### Calculated density, Fermi velocity and mean nearest-neighbour distance of crystals that contain molybdenum

For 15 crystals that contain molybdenum, the density, Fermi velocity and mean nearest-neighbour distance were calculated with PBE in ABINIT and are given in the table.

```
crystal    structure  density (g/cm³)  mean Fermi velocity (×10⁵ m/s)  mean nearest-neighbour distance (Å)
PtMo         WC type           15.588                            5.49                                2.786
TaMo       CsCl type           13.649                            7.46                                2.797
TaMo            Cmmm           13.604                            6.52                                2.761
NbWMo2          P2/m           11.879                            7.18                                2.761
RuMo         WC type           11.065                            4.93                                2.740
HfTiMo2         P2/m           10.094                            3.94                                2.723
NbMo3           Cmmm            9.685                            6.75                                2.729
TiMo3           Cmmm            8.766                            4.26                                2.717
MoC        rock salt            8.601                            5.79                                2.184
ZrMoN2        P4/mmm            7.996                            4.98                                2.231
MoB2          P6/mmm            7.382                            6.37                                1.969
MoP          WC type            7.230                            5.99                                2.463
TiMoN2         P-3m1            7.212                            3.36                                2.146
MoC      zinc blende            6.962                            3.66                                2.030
Al3Mo         I4/mmm            4.835                            3.06                                2.690
```

The highest density in the table belongs to PtMo (15.588 g/cm³), the lowest to Al3Mo (4.835 g/cm³). The tendency is clear but not strict: a larger mean nearest-neighbour distance usually means a higher density.

The tendency fails for Al3Mo and MoB2. Although Al3Mo has the larger mean nearest-neighbour distance (2.690 Å against 1.969 Å), its density is lower (4.835 g/cm³ against 7.382 g/cm³). HfTiMo2 and Al3Mo have nearly the same mean nearest-neighbour distance (2.723 Å and 2.690 Å) but clearly different density (10.094 g/cm³ and 4.835 g/cm³).